The table below lists the density of states near the Fermi level and work function of 15 films with (110) faces, calculated with r2SCAN in VASP. Geometries were taken from a previous relaxation with PBEsol.

\begin{tabular}{lrrrr}
\hline
crystal & crystal structure & film & DOS within 0.2 eV of the Fermi level (states/eV per atom) & work function (eV) \\
\hline
CdSnSe2(110) & P4/mmm & 8.7 Å & 0.109 & 4.11 \\
Li2AgGe(110) & Heusler & 8.7 Å & 0.369 & 3.37 \\
LiMg2Pt(110) & Heusler & 11.3 Å & 0.376 & 3.85 \\
Mn2CoPd(110) & P4/mmm & 8.3 Å & 0.414 & 4.44 \\
ZrNbCN(110) & P4/mmm & 6.7 Å & 0.414 & 2.76 \\
ZnGaNi2(110) & – & 8 Å, Ga at the surface & 0.507 & 4.81 \\
TiTa2W2C5(110) & I4/mmm & 6.6 Å & 0.511 & 3.80 \\
LaNi2SiGe(110) & I4mm & 6.2 Å & 0.576 & 3.76 \\
NiRuGe2(110) & P4/mmm & 4.3 Å & 0.585 & 4.82 \\
CoNiSiGe(110) & Pmm2 & 8.9 Å & 0.605 & 4.84 \\
Al5Ni4Pt(110) & P4/mmm & 4.1 Å & 0.685 & 4.90 \\
FeNi(110) & – & 9 Å, Fe at the surface & 0.726 & 4.61 \\
LaMg3(110) & Fm-3m & 5.3 Å & 0.776 & 3.38 \\
La2Ni3(110) & Cmce & 8.8 Å & 0.938 & 2.95 \\
TiAg(110) & P4/nmm & 4.1 Å & 1.197 & 3.86 \\
\hline
\end{tabular}

In this set of crystals, work function and density of states near the Fermi level do not appear to be related in any clear way. The highest density of states near the Fermi level in the table is found for TiAg(110) (1.197 states/eV per atom), and the lowest density of states near the Fermi level for CdSnSe2(110) (0.109 states/eV per atom). Similar work function does not mean similar density of states near the Fermi level here: TiTa2W2C5(110) and TiAg(110) are at 3.80 eV and 3.86 eV in work function, but at 0.511 states/eV per atom and 1.197 states/eV per atom in density of states near the Fermi level.